### Crystals of space group Pn-3m compared by density and volume per atom

This table covers 11 crystals of space group Pn-3m. Its columns hold the density and volume per atom, which we obtain from PBE calculations in VASP. We obtain the mean atomic mass from the formula alone, not from the calculations.

```json
[
  {"crystal": "Hg2Pb", "density (g/cm³)": 6.73, "volume per atom (Å³)": 50.03, "mean atomic mass (u)": 202.8},
  {"crystal": "Sn2F", "density (g/cm³)": 5.31, "volume per atom (Å³)": 26.75, "mean atomic mass (u)": 85.5},
  {"crystal": "B2Te", "density (g/cm³)": 4.17, "volume per atom (Å³)": 19.83, "mean atomic mass (u)": 49.7},
  {"crystal": "V2S", "density (g/cm³)": 3.49, "volume per atom (Å³)": 21.22, "mean atomic mass (u)": 44.6},
  {"crystal": "Sb2S", "density (g/cm³)": 4.38, "volume per atom (Å³)": 34.83, "mean atomic mass (u)": 91.9},
  {"crystal": "Ti2O", "density (g/cm³)": 4.08, "volume per atom (Å³)": 15.14, "mean atomic mass (u)": 37.2},
  {"crystal": "SiB2", "density (g/cm³)": 1.82, "volume per atom (Å³)": 15.11, "mean atomic mass (u)": 16.6},
  {"crystal": "Au2Sb", "density (g/cm³)": 7.96, "volume per atom (Å³)": 35.87, "mean atomic mass (u)": 171.9},
  {"crystal": "Ga2Si", "density (g/cm³)": 3.51, "volume per atom (Å³)": 26.43, "mean atomic mass (u)": 55.8},
  {"crystal": "Pt2Te", "density (g/cm³)": 8.98, "volume per atom (Å³)": 31.91, "mean atomic mass (u)": 172.6},
  {"crystal": "Pb2Se", "density (g/cm³)": 5.84, "volume per atom (Å³)": 46.78, "mean atomic mass (u)": 164.5}
]
```

The volume per atom and the mean atomic mass mostly go up together in this table. Compare Pb2Se and Pt2Te. The volume per atom of Pb2Se is larger, 46.78 Å³ against 31.91 Å³, but its mean atomic mass is lower: 164.5 u against 172.6 u. We find the largest volume per atom for Hg2Pb, at 50.03 Å³, and the smallest volume per atom for SiB2, at 15.11 Å³.